Summary of density of states near the Fermi level and Fermi velocity for crystals of two elements

For 14 crystals of two elements, the density of states near the Fermi level and Fermi velocity were calculated with r2SCAN in GPAW. The results are given in the following table. The calculations were performed on structures that had been relaxed beforehand with PBEsol.

```
crystal   structure  DOS within 0.2 eV of the Fermi level (states/eV per atom)  mean Fermi velocity (×10⁵ m/s)
MoC         WC type                                                       0.19                             6.0
AlRh           P3m1                                                       0.66                             4.9
Al3Au    Cu3Au type                                                       0.35                            12.9
TiAl           C2/m                                                       0.59                             3.7
SnP           P-3m1                                                       0.18                             4.9
AuPt3          Cmmm                                                       1.08                             4.2
HfSe2      fluorite                                                       0.23                             4.5
LuMg3    Cu3Au type                                                       0.70                             5.9
AgAu           R-3m                                                       0.25                            14.3
YSe       rock salt                                                       0.47                             8.9
MnO       rock salt                                                       0.24                             3.0
NbZn3    Cu3Au type                                                       0.32                             5.8
TiZn3    Cu3Au type                                                       0.73                             3.8
NbH2       fluorite                                                       0.32                             5.6
```

Comparing Fermi velocity with density of states near the Fermi level across the table does not reveal a consistent trend.